The electron–phonon coupling constant and Drude plasma energy of 7 crystals that contain tantalum follow, all computed in the unnamed code with PBEsol.

| crystal | structure | electron–phonon coupling λ | Drude plasma energy (eV) |
|---|---|---|---|
| TaSiP | P4/nmm | 0.25 | 2.672 |
| Ta2VCN2 | Pm | 0.36 | 3.568 |
| TaAu3 | P4/mmm | 0.37 | 6.606 |
| TiTaAl2 | P4/mmm | 0.38 | 5.184 |
| ZrTaN | P4/nmm | 0.46 | 5.260 |
| HfTaCN | P4/mmm | 0.76 | 7.990 |
| Ta2AgRu | I4/mmm | 0.82 | 5.786 |

The electron–phonon coupling constant is largest for Ta2AgRu, at 0.82, and smallest for TaSiP, at 0.25. A larger electron–phonon coupling constant mostly goes with a higher Drude plasma energy. Compare ZrTaN with TaAu3: the electron–phonon coupling constant of ZrTaN is larger at 0.46 (against 0.37), but its Drude plasma energy of 5.260 eV is lower than the 6.606 eV of TaAu3.